This table lists mean nearest-neighbour distance, minimum direct gap and ionisation energy for 14 films that contain potassium. All values were calculated with r2SCAN in the unnamed plane-wave code.

| crystal | crystal structure | film | mean nearest-neighbour distance (Å) | minimum direct gap (eV) | ionisation energy (eV) |
|---|---|---|---|---|---|
| K2SiF6(110) | Fm-3m | 8.6 Å | 1.931 | 7.86 | 8.742 |
| KAlF4(100) | – | 7 Å, F at the surface | 1.844 | 7.47 | 9.501 |
| K2NaAlF6(110) | Fm-3m | 8.6 Å | 2.019 | 6.32 | 7.901 |
| KAlClF3(100) | – | 7 Å, Cl at the surface | 1.936 | 5.98 | 8.072 |
| KCSN(010) | Pbcm | 16.4 Å | 1.720 | 4.69 | 6.180 |
| K3Na2Cl5(110) | – | 11 Å, Na at the surface | 2.940 | 4.68 | 6.609 |
| KNa2AsO4(100) | I-42m | 5.7 Å | 1.933 | 4.00 | 6.195 |
| KLaTi2O6(100) | I-42m | 5.5 Å | 1.972 | 3.57 | 5.243 |
| KYS2(11-20) | R-3m | 8.1 Å | 2.761 | 2.90 | 4.904 |
| KNa2SbS4(001) | I-42m | 11.7 Å | 2.590 | 2.74 | 6.438 |
| KNaSe(110) | half-Heusler | 7.7 Å | 3.043 | 2.33 | 4.048 |
| KAgSb2S4(100) | C2 | 10.2 Å | 2.531 | 1.70 | 5.147 |
| KHgAs(11-20) | P6_3/mmc | 9.0 Å | 2.787 | 1.05 | 3.981 |
| K2PtC2(11-20) | P-3m1 | 7.6 Å | 2.029 | 0.47 | 2.607 |

The ionisation energies mostly follow the minimum direct gaps. A crystal with a larger minimum direct gap usually has a higher ionisation energy. Compare KCSN(010) with KNa2SbS4(001). The minimum direct gap of KCSN(010), 4.69 eV, is larger than the 2.74 eV of KNa2SbS4(001). The ionisation energy of KCSN(010), 6.180 eV, is lower than the 6.438 eV of KNa2SbS4(001). This goes against the tendency. The mean ionisation energy is 8.554 eV for the 4 crystals that contain fluorine. For the remaining crystals it is 5.135 eV.